# Calculated density, volume per atom and band gap for crystals of space group Fm-3m that contain chlorine

The density, volume per atom and band gap shown here for 7 crystals of space group Fm-3m that contain chlorine were obtained by calculation, with PBEsol as the method and GPAW 26.7.0 as the program. The mean atomic mass comes straight from the formula and is not an outcome of the calculations.

| crystal | mean atomic mass (u) | density (g/cm³) | volume per atom (Å³) | band gap (eV) |
|---|---|---|---|---|
| Cs3TlCl6 | 81.58 | 3.59 | 37.79 | 2.68 |
| Cs2PbCl6 | 76.19 | 4.05 | 31.25 | 1.36 |
| Cs2NaScCl6 | 54.65 | 3.22 | 28.18 | 3.95 |
| Cs2NaAlCl6 | 52.85 | 3.31 | 26.53 | 4.08 |
| K2TaCl6 | 52.43 | 3.39 | 25.71 | 0.00 |
| K2LiSbCl6 | 41.96 | 2.61 | 26.71 | 2.82 |
| Li6MgCl8 | 23.30 | 2.18 | 17.71 | 6.00 |

The volume per atom spans from 17.71 Å³ for Li6MgCl8 up to 37.79 Å³ for Cs3TlCl6. The volume per atom and the mean atomic mass tend to move together. A larger volume per atom usually comes with a higher mean atomic mass, but not in every case. The tendency does not always hold. For K2LiSbCl6 the volume per atom is 26.71 Å³, for Cs2NaAlCl6 it is 26.53 Å³. The mean atomic mass of K2LiSbCl6 is 41.96 u, which is lower than the 52.85 u of Cs2NaAlCl6.

Whether all of these crystals can be made is not something such calculations reveal. Some of them exist only on paper.